A table of computed maximum atomic spin moments for crystals of space group R-3

The table lists 18 crystals of space group R-3 with their maximum atomic spin moments. We calculated these values with r2SCAN, using VASP. All structures had been relaxed with PBE+U before these calculations. The mean atomic mass follows from the composition. It is not an output of the calculations.

| crystal | mean atomic mass (u) | max. spin moment of an atom (μB) |
|---|---|---|
| Ca2MnB6O12 | 18.66 | 4.59 |
| LiNiF3 | 24.53 | 1.75 |
| AlFeO3 | 26.16 | 4.13 |
| Cr3CoO7 | 29.72 | 2.81 |
| LiMn4Ni3O12 | 29.74 | 3.04 |
| LiMn8O13 | 29.75 | 3.87 |
| LiTi2Ni6O13 | 30.13 | 1.16 |
| KVNiO4 | 30.39 | 1.64 |
| KV4Cu3O12 | 31.27 | 0.82 |
| Mn7CoO12 | 31.77 | 3.83 |
| SrMn2Fe2O8 | 33.63 | 3.88 |
| RbCoPO4 | 34.20 | 2.70 |
| Mn7SnO12 | 34.76 | 3.88 |
| KCrSbO4 | 39.55 | 2.87 |
| NaLuCo6O8 | 42.47 | 2.51 |
| MnNi6Ag6O14 | 47.34 | 3.07 |
| CoAg3F6 | 49.65 | 3.16 |
| NiPt3O4 | 88.49 | 1.59 |

The maximum atomic spin moment reaches its maximum of 4.59 μB for Ca2MnB6O12. Its minimum, 0.82 μB, belongs to KV4Cu3O12. The table gives no clear link between the maximum atomic spin moment and the mean atomic mass.